Table of Grüneisen parameter, volume per atom, heat capacity at 300 K and Young's modulus for crystals that contain gallium

Calculations with PET-OMAD-S in UPET 0.3.1 give the Grüneisen parameter, volume per atom, heat capacity at 300 K and Young's modulus of 11 crystals that contain gallium. The table collects the results.

```
crystal         structure  Grüneisen parameter at 300 K  volume per atom (Å³)  isobaric heat capacity at 300 K (J/(K·mol of atoms))  Young's modulus (GPa)
ScAlGa2N4            Cmmm                         2.068                   9.6                                                  19.6                  342.9
Ga3InP4             P-4m2                         0.653                  21.4                                                  22.2                   98.1
Ga4SbAs3            I-42m                         0.657                  24.1                                                  23.5                   91.6
AlGa2SbP2            P3m1                         0.446                  22.7                                                  22.3                   91.6
TiGaCu2           Heusler                         2.184                  13.1                                                  24.3                   89.6
Ca3Ga3Ge2SnH3          R3                         1.400                  17.8                                                  20.3                   76.7
Li2GaAu             F-43m                         1.719                  14.4                                                  23.0                   75.8
Ga3InSb4            P-43m                         0.662                  30.0                                                  24.0                   64.1
GaIn2SbAs2          I-4m2                         0.607                  28.3                                                  23.9                   59.1
Ga2CdS4               I-4                         0.527                  22.2                                                  22.6                   56.8
LiGa3          Cu3Au type                         2.979                  15.9                                                  25.9                   45.7
```

At the top of the range lies Ga3InSb4, with a volume per atom of 30.0 Å³. At the bottom lies ScAlGa2N4, with 9.6 Å³. Crystals with a larger volume per atom tend to have a smaller Grüneisen parameter. The rule is not strict. Not every pair follows this. Ga3InSb4 has a volume per atom of 30.0 Å³, and Ga2CdS4 one of 22.2 Å³. The Grüneisen parameter of Ga3InSb4 is larger, however, at 0.662 compared with 0.527. Consider the 4 crystals that contain antimony. Their mean volume per atom is 26.3 Å³. The remaining crystals average 16.3 Å³.